**Table of mean nearest-neighbour distance, density and density of states near the Fermi level for crystals that contain indium**

Listed below are 6 crystals that contain indium with their mean nearest-neighbour distance, density and density of states near the Fermi level, as obtained from rev-vdW-DF2 calculations in VASP. Unlike the other columns, the mean atomic mass is determined by the composition alone and does not come from the calculations.

```
crystal,mean atomic mass (u),mean nearest-neighbour distance (Å),density (g/cm³),DOS within 0.2 eV of the Fermi level (states/eV per atom)
LuIn3 (Cu3Au type),129.9,3.23,9.024,0.412
ScInBiI (P-6m2),123.9,2.96,6.326,0.628
InCu (P4/nmm),89.2,2.68,8.050,0.351
In2Se3 (R3m),93.3,2.62,5.555,0.554
VInGeC (R3m),62.6,2.32,6.626,0.343
GaInB2N4 (P3m1),32.8,1.78,5.333,0.566
```

A tendency is seen for the mean atomic mass to be higher where the mean nearest-neighbour distance is larger. An exception to this tendency is InCu: its mean nearest-neighbour distance is larger than that of In2Se3 (2.68 Å against 2.62 Å), yet its mean atomic mass is lower (89.2 u against 93.3 u). The largest mean nearest-neighbour distance in the table is found for LuIn3 (3.23 Å), the smallest for GaInB2N4 (1.78 Å).